Computed Fermi velocity and electron–phonon coupling constant for crystals that contain niobium

Below are PBEsol values of Fermi velocity and electron–phonon coupling constant for 8 crystals that contain niobium, all calculated with the unnamed code.

```
crystal          mean Fermi velocity (×10⁵ m/s)  electron–phonon coupling λ
Nb2AlN (R-3m)                             2.588                       0.782
TiNbN2 (Pmm2)                             2.892                       0.391
HfNbN2 (Pmm2)                             3.397                       0.454
TiNbSiGe (Cmm2)                           4.090                       0.760
Nb3Ag (Cmmm)                              4.492                       0.470
TaNb3 (P4/mmm)                            4.857                       1.199
TaNb2W (F-43m)                            6.148                       0.649
TaNbCN (R3m)                              7.751                       0.760
```

The Fermi velocity is highest for TaNbCN, at 7.751 ×10⁵ m/s, and lowest for Nb2AlN, at 2.588 ×10⁵ m/s. The values of Fermi velocity scatter without a clear dependence on electron–phonon coupling constant. The 3 crystals that contain tantalum have a mean Fermi velocity of 6.252 ×10⁵ m/s, the others one of 3.492 ×10⁵ m/s.